This table covers 16 crystals that contain lithium. For each crystal it gives the maximum zone-centre phonon frequency without LO shift and elastic constant C12. The values come from calculations with SevenNet-l3i5 in SevenNet. Calculations of this kind do not show whether all of these crystals can be made. Some of them exist only on paper.

\begin{tabular}{lrr}
\hline
crystal & max. phonon at Γ, no LO shift (cm⁻¹) & C12 (GPa) \\
\hline
LiCuCl2 (P4/mmm) & 236.1 & 27.15 \\
LiInSe (P4/mmm) & 252.3 & 15.96 \\
NaLiS (half-Heusler) & 253.4 & 16.90 \\
LiGa2CuSe4 (I-4) & 333.2 & 34.79 \\
Li5Br4Cl (I4/mmm) & 335.2 & 14.13 \\
Li3SbTe3S (R3m) & 377.6 & 9.51 \\
LiPtSi (half-Heusler) & 415.9 & 103.27 \\
LiMn4CuS8 (F-43m) & 441.6 & 66.06 \\
LiScF4 (R-3m) & 492.0 & 51.00 \\
Li2LuInO4 (I-4m2) & 502.0 & 153.17 \\
Li5Ta4O8 (F-43m) & 704.0 & 328.57 \\
Li2NbBiO6 (P4/m) & 730.8 & 105.00 \\
Li2TaSbO6 (P4/m) & 830.9 & 116.34 \\
Li2TaNbO6 (P4/m) & 858.9 & 105.36 \\
CsLiMoO4 (F-43m) & 904.8 & 28.12 \\
LiAuB2C2 (P-3m1) & 1091.2 & 198.27 \\
\hline
\end{tabular}

The maximum zone-centre phonon frequency without LO shift ranges from 236.1 cm⁻¹ for LiCuCl2 to 1091.2 cm⁻¹ for LiAuB2C2. Crystals with a higher elastic constant C12 mostly have a higher maximum zone-centre phonon frequency without LO shift as well. The tendency does not hold for Li2LuInO4 and CsLiMoO4. The elastic constant C12 of Li2LuInO4 is 153.17 GPa, that of CsLiMoO4 is 28.12 GPa. The maximum zone-centre phonon frequency without LO shift of Li2LuInO4 is 502.0 cm⁻¹, that of CsLiMoO4 is 904.8 cm⁻¹, so it is lower for Li2LuInO4. Averaged over the 6 crystals that contain oxygen, the maximum zone-centre phonon frequency without LO shift is 755.2 cm⁻¹. Averaged over the others, it is 422.9 cm⁻¹.